# Table of maximum shift of a host atom and gap between filled and empty levels: point defects in crystals that contain silicon

The table collects calculated maximum shift of a host atom and gap between filled and empty levels for 16 point defects in crystals that contain silicon. The method was PBE, and the program VASP.

| crystal | crystal structure | defect | max. shift of a host atom (Å) | gap between filled and empty levels (eV) |
|---|---|---|---|---|
| TiSiC2 | R3m | C interstitial, cell of 29 atoms | 1.172 | 0.1 |
| Si2Ge | Cm | Si vacancy (site 8 of 8), cell of 23 atoms | 0.879 | 0.1 |
| CaSi2 | P4_332 | Ca-on-Si antisite, cell of 24 atoms | 0.775 | 0.1 |
| Si2GeSnO8 | Cmmm | O vacancy (next to 1 Ge and 2 Si), cell of 23 atoms | 0.753 | 2.6 |
| Si3Sn | P-4m2 | Sn vacancy, cell of 31 atoms | 0.635 | 0.1 |
| Si3Ge3N8 | C2 | O interstitial, cell of 29 atoms | 0.537 | 2.4 |
| Si | diamond | H interstitial, cell of 33 atoms | 0.433 | 0.0 |
| Si3GeSn2N8 | Pm | Si vacancy (site 2 of 3), cell of 27 atoms | 0.417 | 0.0 |
| SiGeO4 | P2_1 | O vacancy (site 4 of 4), cell of 23 atoms | 0.388 | 3.8 |
| Si4SnC5 | I-4m2 | Si-on-C antisite (site 1 of 3), cell of 50 atoms | 0.264 | 1.0 |
| Si2GeN4 | P2_1/m | N vacancy (site 2 of 4), cell of 27 atoms | 0.228 | 0.0 |
| SiC | wurtzite | C-on-Si antisite, cell of 36 atoms | 0.208 | 2.2 |
| K6Si2O7 | P2_1/c | O vacancy (site 2 of 4), cell of 29 atoms | 0.145 | 2.2 |
| SiGe7Sn2 | R3m | Li interstitial, cell of 31 atoms | 0.109 | 0.0 |
| Si4GeSnN8 | Pm | Ge-on-Si antisite (site 2 of 4), cell of 28 atoms | 0.090 | 2.5 |
| Si3N4 | P6_3/m | Li interstitial, cell of 29 atoms | 0.065 | 0.0 |

Looking down the column for maximum shift of a host atom, we find the largest value for the C interstitial in TiSiC2 (1.172 Å) and the smallest for the Li interstitial in Si3N4 (0.065 Å). The gap between filled and empty levels and the maximum shift of a host atom of these crystals do not appear to be related in any clear way.